# Sheets that contain scandium compared by mean nearest-neighbour distance and band gap

We calculate the mean nearest-neighbour distance and band gap of 11 sheets that contain scandium with PBE in CP2K and collect the values in the table below.

```
crystal        mean nearest-neighbour distance (Å)  band gap (eV)
ScBiSb2Te6                                   2.991           0.89
NaScI4                                       2.943           1.62
ScSbTe2S                                     2.879           0.81
Sc3Sb3Te6Se2S                                2.864           0.88
Sc2GeTe2Se2                                  2.733           0.41
ScInSb2Se6                                   2.731           0.65
ScSbS3                                       2.619           1.48
ScInSe3                                      2.615           0.71
ScInSb2S6                                    2.577           0.95
MgSc2Se4                                     2.567           1.50
Sc2ZnSe4                                     2.559           1.15
```

The mean nearest-neighbour distance and the band gap show no clear relation in this table. Averaged over the 4 crystals that contain tellurium, the band gap is 0.75 eV. The remaining crystals average 1.15 eV. NaScI4 has the largest band gap in the table, 1.62 eV, and Sc2GeTe2Se2 the smallest, 0.41 eV.